### Calculated transverse speed of sound and elastic constant C11 of crystals that contain aluminium

The following table reports calculated transverse speed of sound and elastic constant C11 for 12 crystals that contain aluminium. The calculations were made with PBEsol, and GPAW 26.7.0 was used throughout. The mean atomic mass is not a result of the calculations. It follows directly from the chemical formula.

```json
[
  {"crystal": "AlNO4 (P3_221)", "transverse speed of sound (km/s)": 3.46, "C11 (GPa)": 103, "mean atomic mass (u)": 17.5},
  {"crystal": "Rb2KAlF6 (Fm-3m)", "transverse speed of sound (km/s)": 2.35, "C11 (GPa)": 90, "mean atomic mass (u)": 35.1},
  {"crystal": "SrAlSiH (P3m1)", "transverse speed of sound (km/s)": 3.65, "C11 (GPa)": 151, "mean atomic mass (u)": 35.9},
  {"crystal": "AlNi (R-3m)", "transverse speed of sound (km/s)": 3.42, "C11 (GPa)": 243, "mean atomic mass (u)": 42.8},
  {"crystal": "Al3As2P (P3m1)", "transverse speed of sound (km/s)": 3.55, "C11 (GPa)": 140, "mean atomic mass (u)": 43.6},
  {"crystal": "Al2NiCu (P4/mmm)", "transverse speed of sound (km/s)": 3.40, "C11 (GPa)": 196, "mean atomic mass (u)": 44.1},
  {"crystal": "VAlFe2 (Heusler)", "transverse speed of sound (km/s)": 4.60, "C11 (GPa)": 437, "mean atomic mass (u)": 47.4},
  {"crystal": "LiMg2AlSe4 (I-42m)", "transverse speed of sound (km/s)": 2.16, "C11 (GPa)": 57, "mean atomic mass (u)": 49.8},
  {"crystal": "AlGa2As3 (P3m1)", "transverse speed of sound (km/s)": 2.95, "C11 (GPa)": 134, "mean atomic mass (u)": 65.2},
  {"crystal": "Lu2MgAl (Heusler)", "transverse speed of sound (km/s)": 2.31, "C11 (GPa)": 85, "mean atomic mass (u)": 100.3},
  {"crystal": "Hf3AlC (Pm-3m)", "transverse speed of sound (km/s)": 2.74, "C11 (GPa)": 315, "mean atomic mass (u)": 114.9},
  {"crystal": "LaAlHg2 (Heusler)", "transverse speed of sound (km/s)": 0.85, "C11 (GPa)": 84, "mean atomic mass (u)": 141.8}
]
```

The elastic constant C11 generally increases with the transverse speed of sound. Where the transverse speed of sound is higher, the elastic constant C11 is for the most part higher too. The tendency does not hold for AlNO4 and Hf3AlC. With a transverse speed of sound of 3.46 km/s, AlNO4 lies above Hf3AlC at 2.74 km/s, yet the elastic constant C11 of AlNO4 is lower, with 103 GPa against 315 GPa. Of the crystals in the table, VAlFe2 has the highest elastic constant C11, at 437 GPa, and LiMg2AlSe4 the lowest, at 57 GPa.

These calculations leave open whether every crystal listed can be synthesised. Several of them exist only on paper.